Here are the density and volume per atom of 11 crystals of space group P-4m2. None of these values is taken from experiment: each comes from my own r2SCAN+rVV10 calculation in VASP 6.6.1.

```json
[
  {"crystal": "LiAlI4", "density (g/cm³)": 4.415, "volume per atom (Å³)": 33.94},
  {"crystal": "GaInSb2", "density (g/cm³)": 5.629, "volume per atom (Å³)": 31.57},
  {"crystal": "HgCdSe2", "density (g/cm³)": 6.770, "volume per atom (Å³)": 28.88},
  {"crystal": "Hg2SeS", "density (g/cm³)": 7.740, "volume per atom (Å³)": 27.47},
  {"crystal": "Ga2SbAs", "density (g/cm³)": 5.480, "volume per atom (Å³)": 25.46},
  {"crystal": "Zn2TeSe", "density (g/cm³)": 5.546, "volume per atom (Å³)": 25.25},
  {"crystal": "Zn2TeS", "density (g/cm³)": 5.115, "volume per atom (Å³)": 23.57},
  {"crystal": "SiGe3", "density (g/cm³)": 4.643, "volume per atom (Å³)": 21.99},
  {"crystal": "Si3Ge", "density (g/cm³)": 3.156, "volume per atom (Å³)": 20.64},
  {"crystal": "Ga2PN", "density (g/cm³)": 4.983, "volume per atom (Å³)": 15.37},
  {"crystal": "Hf3NbO8", "density (g/cm³)": 9.680, "volume per atom (Å³)": 10.81}
]
```

The volume per atom ranges from 10.81 Å³ for Hf3NbO8 up to 33.94 Å³ for LiAlI4. I looked for a connection between the volume per atom and the density but see none that is clear. The density is the mean atomic mass divided by the volume per atom. With the mass in u and the volume in Å³, I multiply by 1.6605 to get g/cm³.